Lattice parameter a and density of crystals of space group P-43m that contain germanium

Below are lattice parameter a and density for 9 crystals of space group P-43m that contain germanium. These are calculated values, obtained with LDA in SIESTA 5.4.2. Unlike the other columns, the mean atomic mass follows directly from the formula.

| crystal | a (Å) | density (g/cm³) | mean atomic mass (u) |
|---|---|---|---|
| Ti4PdPt3Ge4 | 5.88 | 9.59 | 97.8 |
| Ge3Sn4C | 5.83 | 5.90 | 88.1 |
| Ge3As4 | 5.42 | 5.40 | 73.9 |
| SiGe4Sn3 | 5.95 | 5.33 | 84.3 |
| SiGe7 | 5.63 | 4.99 | 67.1 |
| Si4Ge3C | 5.22 | 4.00 | 42.8 |
| Si4GeC3 | 4.64 | 3.67 | 27.6 |
| Si5Ge3 | 5.50 | 3.58 | 44.8 |
| Si7Ge | 5.45 | 2.76 | 33.7 |

The largest lattice parameter a is found for SiGe4Sn3, with 5.95 Å. The smallest is found for Si4GeC3, with 4.64 Å. Crystals with a larger lattice parameter a mostly have a higher mean atomic mass as well. Compare Si5Ge3 with Ge3As4. The lattice parameter a is 5.50 Å for Si5Ge3 and 5.42 Å for Ge3As4. The mean atomic mass is 44.8 u for Si5Ge3 and 73.9 u for Ge3As4, so Si5Ge3 has the lower mean atomic mass despite its larger lattice parameter a.